Using HSE06 in VASP, the electron affinity and band gap were calculated for 9 films that contain arsenic, and these values make up the table below. For the structures, I used geometries that had been relaxed earlier with LDA.

| crystal | crystal structure | film | electron affinity (eV) | band gap (eV) |
|---|---|---|---|---|
| CaBe2As2(11-20) | P-3m1 | 7.6 Å | 2.486 | 1.949 |
| Al3BAs4(11-20) | R3m | 3.8 Å | 3.614 | 2.242 |
| In3AsP2(11-20) | P3m1 | 8.3 Å | 3.627 | 1.890 |
| InAgAsI(11-20) | R3m | 8.6 Å | 3.673 | 2.113 |
| AlInAsP(11-20) | R3m | 10.1 Å | 4.123 | 1.448 |
| Al3GaAsP3(11-20) | R3m | 9.7 Å | 4.403 | 1.559 |
| AlIn2As2P(010) | Cm | 6.2 Å | 4.525 | 1.070 |
| GaAlAs2(11-20) | R3m | 6.0 Å | 4.785 | 0.799 |
| Al2SbAs(11-20) | R3m | 6.2 Å | 4.884 | 0.600 |

Of all the crystals in the table, Al2SbAs(11-20) has the largest electron affinity at 4.884 eV, while CaBe2As2(11-20) has the smallest electron affinity at 2.486 eV. The electron affinity and the band gap appear to be inversely linked, since a larger electron affinity generally comes with a smaller band gap in this set. When Al3BAs4(11-20) and CaBe2As2(11-20) are compared, the tendency is reversed: Al3BAs4(11-20) has the larger electron affinity, 3.614 eV against 2.486 eV, yet its band gap is larger, 2.242 eV against 1.949 eV. The 6 crystals that contain aluminium have a mean electron affinity of 4.389 eV, compared with 3.262 eV for the rest.